**Point defects in crystals that contain sulfur: maximum atomic spin moment and maximum gap near the Fermi level**

This table lists maximum atomic spin moment and maximum gap near the Fermi level for 7 point defects in crystals that contain sulfur, all calculated with HSE06+D3(BJ) in the unnamed code. The atomic positions and cells were relaxed with r2SCAN+D3(BJ) first.

| crystal | crystal structure | defect | max. spin moment of an atom (μB) | max. gap near the Fermi level (eV) |
|---|---|---|---|---|
| AlGa7Se5S3 | P3m1 | Ge-doped, cell of 48 atoms | 0.2 | 0.62 |
| SiS2 | P2_1/c | Bi-doped, cell of 36 atoms | 0.2 | 2.34 |
| Al3Ga5Se4S4 | P3m1 | P-doped, cell of 48 atoms | 0.2 | 0.79 |
| As2S3 | P2_1/c | Cd-doped, cell of 40 atoms | 0.3 | 1.28 |
| Pt2Sn3S10 | C2/m | As-doped, cell of 45 atoms | 0.4 | 1.07 |
| Ti2Sn3Se4S6 | P3m1 | S vacancy (site 2 of 6), cell of 44 atoms | 0.6 | 0.25 |
| GeS2 | P4_2/nmc | V-doped, cell of 24 atoms | 1.0 | 1.79 |

Between maximum atomic spin moment and maximum gap near the Fermi level there's no clear relation in this table. The range of maximum gap near the Fermi level runs from 0.25 eV for the S vacancy in Ti2Sn3Se4S6 up to 2.34 eV for Bi-doped SiS2. Averaged over the 3 crystals that contain selenium, maximum gap near the Fermi level comes to 0.55 eV. For all the others it's 1.62 eV.